## Band gap, minimum optical phonon frequency and maximum zone-centre phonon frequency without LO shift of crystals that contain bromine from calculation

In what follows, 8 crystals that contain bromine are compared by their band gap, minimum optical phonon frequency and maximum zone-centre phonon frequency without LO shift, all calculated with PBE+D3(BJ) in VASP.

```
crystal    structure  band gap (eV)  min. optical phonon at Γ (cm⁻¹)  max. phonon at Γ, no LO shift (cm⁻¹)
CaHBr         P4/nmm           3.85                            85.83                                  1021
Zr2BrN2Cl        R3m           1.60                            96.50                                   604
HgPBr             Cm           0.00                            42.09                                   332
BiSBr           Pnma           1.90                            27.27                                   286
TiPbBr6           R3           1.42                            26.87                                   233
LiBiBr4         R-3m           0.00                            18.74                                   222
NiBr2           R-3m           0.59                           103.95                                   204
Au2IBr          Amm2           0.00                            45.42                                   192
```

As a rule, the maximum zone-centre phonon frequency without LO shift tends to be higher where the band gap is larger. For TiPbBr6, the band gap of 1.42 eV exceeds the 0.00 eV of HgPBr, yet its maximum zone-centre phonon frequency without LO shift is lower, 233 cm⁻¹ against 332 cm⁻¹, contrary to the trend. Measured band gaps are usually larger than those calculated with PBE+D3(BJ).